The table lists the band gap and mean nearest-neighbour distance of 12 crystals that contain aluminium, calculated with rSCAN in GPAW.

| crystal | structure | band gap (eV) | mean nearest-neighbour distance (Å) |
|---|---|---|---|
| AlN | P6_3/mmc | 4.06 | 1.901 |
| GaAlN2 | P3m1 | 3.40 | 1.909 |
| Ga3AlN4 | P-43m | 2.82 | 1.920 |
| AlGa2N3 | I-4m2 | 2.92 | 1.928 |
| Al4As3P | P-43m | 1.69 | 2.416 |
| Al4As3P | Amm2 | 1.64 | 2.417 |
| AlGa2As2P | I-4m2 | 1.78 | 2.419 |
| AlSbAs2 | P3m1 | 0.00 | 2.530 |
| Al2Cu | P-3m1 | 0.00 | 2.550 |
| AlGaSe2 | I4/mcm | 0.30 | 2.574 |
| AlIr | CsCl type | 0.00 | 2.594 |
| ZnAl | Fd-3m | 0.00 | 2.744 |

ZnAl has the largest mean nearest-neighbour distance in the table (2.744 Å). The smallest mean nearest-neighbour distance is found for AlN (1.901 Å). Crystals with a larger mean nearest-neighbour distance tend to have a smaller band gap. Compare AlGaSe2 (mean nearest-neighbour distance 2.574 Å, band gap 0.30 eV) with AlSbAs2 (mean nearest-neighbour distance 2.530 Å, band gap 0.00 eV). The mean nearest-neighbour distance is larger for AlGaSe2, but the band gap is larger, contrary to the tendency.